Calculated mean nearest-neighbour distance and surface energy for a set of films with (110) faces

Using MACE-MPA-0 within MACE 0.3.16, we calculated the mean nearest-neighbour distance and surface energy of 11 films with (110) faces. The results are collected in the table.

```
crystal        crystal structure    film  mean nearest-neighbour distance (Å)  surface energy (J/m²)
ZrSiO4(110)             I4_1/amd   7.1 Å                                 1.74                  1.112
Y2Si2O7(110)                C2/m  10.7 Å                                 1.75                  1.006
VN(110)              zinc blende   4.6 Å                                 1.83                  1.219
IrO2(110)                 rutile   9.5 Å                                 1.98                  1.292
Rb2KCrF6(110)              Fm-3m  12.7 Å                                 2.20                  0.387
AlCoCu(110)         half-Heusler   5.8 Å                                 2.35                  1.219
MnFeNi2(110)                Pmmm   6.3 Å                                 2.47                  1.944
TiNbGe4(110)                F222   6.6 Å                                 2.59                  1.461
NbAs2(110)                  C2/m   9.3 Å                                 2.59                  1.397
TiAlAg2(110)              P4/mmm   4.2 Å                                 2.73                  1.102
RbKIBr(110)               P4/mmm  10.4 Å                                 3.50                  0.095
```

Of all entries, RbKIBr(110) shows the largest mean nearest-neighbour distance, 3.50 Å, whereas the mean nearest-neighbour distance of ZrSiO4(110), 1.74 Å, is the smallest. For the crystals listed, the mean nearest-neighbour distance shows no evident dependence on the surface energy. Although ZrSiO4(110) and TiAlAg2(110) have nearly the same surface energy (1.112 J/m² and 1.102 J/m²), their mean nearest-neighbour distance differs clearly, at 1.74 Å and 2.73 Å.